# The ionisation energy, minimum direct gap and electron affinity of films with (110) faces that contain nitrogen

Using GPAW 26.7.0 and PBE0@PBE, I worked out the ionisation energy, minimum direct gap and electron affinity of 12 films with (110) faces that contain nitrogen. The results are gathered in the table. The geometries were relaxed beforehand, using PBEsol.

| crystal | crystal structure | film | ionisation energy (eV) | minimum direct gap (eV) | electron affinity (eV) |
|---|---|---|---|---|---|
| Si2N2O(110) | Cmc2_1 | 14.1 Å | 8.11 | 6.22 | 2.1 |
| BN(110) | zinc blende | 10.2 Å | 7.93 | 5.33 | 3.3 |
| In2BN3(110) | – | 11 Å, B at the surface | 7.15 | 1.60 | 5.8 |
| GaN(110) | – | 11 Å, Ga at the surface | 7.01 | 3.51 | 3.5 |
| Al2Ga5N7(110) | – | 11 Å, Al at the surface | 6.77 | 3.76 | 3.1 |
| MgSiN2(110) | I-42d | 6.5 Å | 6.53 | 4.72 | 2.2 |
| AlIn2N3(110) | – | 11 Å, Al at the surface | 6.46 | 1.80 | 4.7 |
| InAlN2(110) | I-42d | 5.0 Å | 6.29 | 2.58 | 3.8 |
| Ga5In2N7(110) | – | 11 Å, In at the surface | 5.84 | 1.92 | 3.9 |
| In2PN(110) | – | 8 Å, N at the surface | 5.66 | 0.90 | 4.8 |
| In2AsN(110) | – | 9 Å, N at the surface | 5.58 | 0.66 | 4.9 |
| GaAlN2(110) | P4/mmm | 14.5 Å | 5.49 | 3.32 | 2.8 |

The largest minimum direct gap in the table belongs to Si2N2O(110), at 6.22 eV, and the smallest to In2AsN(110), at 0.66 eV. As a rule of thumb, the minimum direct gap and the electron affinity pull in opposite directions here: where the minimum direct gap is larger, the electron affinity tends to be smaller. The tendency does not hold for BN(110) compared with GaAlN2(110). Although the minimum direct gap of BN(110) is larger (5.33 eV against 3.32 eV), its electron affinity, 3.3 eV, is larger than the 2.8 eV of GaAlN2(110). If I separate the 6 crystals that contain indium from the others, their mean minimum direct gap comes to 1.58 eV, compared with 4.48 eV.